**Crystals that contain manganese and their density of states near the Fermi level, degree of spin polarisation near the Fermi level and net spin moment per atom**

This page gathers density of states near the Fermi level, degree of spin polarisation near the Fermi level and net spin moment per atom for 9 crystals that contain manganese. None of these numbers are measured. They come from LDA calculations run in Quantum ESPRESSO 7.5. All structures used here were first relaxed with PBE.

| crystal | DOS within 0.2 eV of the Fermi level (states/eV per atom) | degree of spin polarisation (%) | net moment per atom (μB) |
|---|---|---|---|
| MnNi6Pt (P4/mmm) | 1.58 | 42.14 | 0.8 |
| CaMnSi (P4/nmm) | 0.76 | 4.83 | 0.6 |
| MnCrB8 (P2/m) | 0.26 | 28.78 | 0.0 |
| MnCoPd3Pt3 (Pmm2) | 1.34 | 38.79 | 1.0 |
| LaMnO3 (cubic perovskite) | 0.24 | 26.85 | 0.7 |
| Sr2MnPtO6 (P4/mmm) | 0.61 | 24.84 | 0.3 |
| Mn6Hg2CN (P4/mmm) | 1.05 | 13.08 | 1.7 |
| CaMnSb2 (I4/mmm) | 0.71 | 9.40 | 0.8 |
| Mn2AlB2 (Cmmm) | 0.62 | 18.29 | 0.1 |

Among these crystals, Mn6Hg2CN has the largest net spin moment per atom (1.7 μB) and MnCrB8 the smallest (0.0 μB). If you compare pairs of crystals, the one with the higher density of states near the Fermi level mostly also has the larger net spin moment per atom. An example that breaks the pattern: Mn2AlB2 (density of states near the Fermi level 0.62 states/eV per atom, net spin moment per atom 0.1 μB) and LaMnO3 (density of states near the Fermi level 0.24 states/eV per atom, net spin moment per atom 0.7 μB). Although the density of states near the Fermi level of Mn2AlB2 is higher, its net spin moment per atom is smaller. Likewise, MnNi6Pt and Mn6Hg2CN do not follow the pattern. Although the density of states near the Fermi level of MnNi6Pt (1.58 states/eV per atom) is higher than that of Mn6Hg2CN (1.05 states/eV per atom), the net spin moment per atom of MnNi6Pt (0.8 μB) is smaller than that of Mn6Hg2CN (1.7 μB).